**Crystals of space group Amm2 that contain sulfur: maximum zone-centre phonon frequency without LO shift, formation energy and mean nearest-neighbour distance**

For 6 crystals of space group Amm2 that contain sulfur, we calculated the maximum zone-centre phonon frequency without LO shift, formation energy and mean nearest-neighbour distance with PET-OMat-S as implemented in UPET 0.3.1. Unlike the other columns, the mean atomic mass was not calculated but taken from the formula.

| crystal | max. phonon at Γ, no LO shift (cm⁻¹) | mean atomic mass (u) | formation energy (eV/atom) | mean nearest-neighbour distance (Å) |
|---|---|---|---|---|
| AuBiS2 | 223 | 118 | -0.040 | 2.6954 |
| Ta2SiS | 467 | 106 | -0.151 | 2.4649 |
| Ga2In6Te7S | 277 | 110 | -0.320 | 2.8739 |
| Cd2Pb2TeSeS2 | 235 | 114 | -0.448 | 2.7239 |
| LiBiS2 | 363 | 70 | -0.616 | 2.6032 |
| Ta2SN | 654 | 102 | -0.617 | 2.1758 |

Of all crystals listed, Ta2SN has the highest maximum zone-centre phonon frequency without LO shift (654 cm⁻¹), while AuBiS2 has the lowest maximum zone-centre phonon frequency without LO shift (223 cm⁻¹). A higher mean atomic mass generally goes with a lower maximum zone-centre phonon frequency without LO shift, although not in every case. A departure from this pattern appears for Ta2SiS and LiBiS2. The mean atomic mass is higher for Ta2SiS (106 u) than for LiBiS2 (70 u), yet the maximum zone-centre phonon frequency without LO shift is higher for Ta2SiS (467 cm⁻¹) than for LiBiS2 (363 cm⁻¹).